A look at electron affinity, surface energy and band gap in films with (11-20) faces

Calculations with PBEsol, run in Quantum ESPRESSO, supplied the electron affinity, surface energy and band gap of the 10 films with (11-20) faces collected in the table below.

```
crystal            crystal structure    film  electron affinity (eV)  surface energy (J/m²)  band gap (eV)
MgZnHgTe3(11-20)                P3m1   6.7 Å                     3.8                   0.28            1.5
Cd2PCl(11-20)                   P3m1   8.6 Å                     4.5                   0.21            0.9
Zn4CdS5(11-20)                   R3m   7.7 Å                     3.8                   0.44            2.3
AlInP2(11-20)                    R3m  10.0 Å                     4.5                   0.79            1.0
MgTe(11-20)                 wurtzite  20.5 Å                     3.4                   0.33            2.5
GaCuS2(11-20)                   P3m1   5.6 Å                     4.4                   0.38            0.9
Ga2InBiSb2(11-20)               P3m1   4.5 Å                     3.8                   0.38            0.9
GaBN2(11-20)                    P3m1   7.2 Å                     3.2                   0.72            2.1
ZnCdO2(11-20)                   P3m1   8.4 Å                     5.0                   0.74            0.7
Ga2InP3(11-20)                  P3m1   7.9 Å                     4.1                   0.73            1.2
```

Of all the crystals listed, MgTe(11-20) has the largest band gap, namely 2.5 eV, and ZnCdO2(11-20) the smallest, namely 0.7 eV. There is a general trend linking the two properties. Crystals whose electron affinity is larger mostly have a band gap that is smaller. Not every crystal follows suit. Although AlInP2(11-20) exceeds Ga2InBiSb2(11-20) in electron affinity, with 4.5 eV against 3.8 eV, its band gap of 1.0 eV is larger than that of Ga2InBiSb2(11-20), which is 0.9 eV.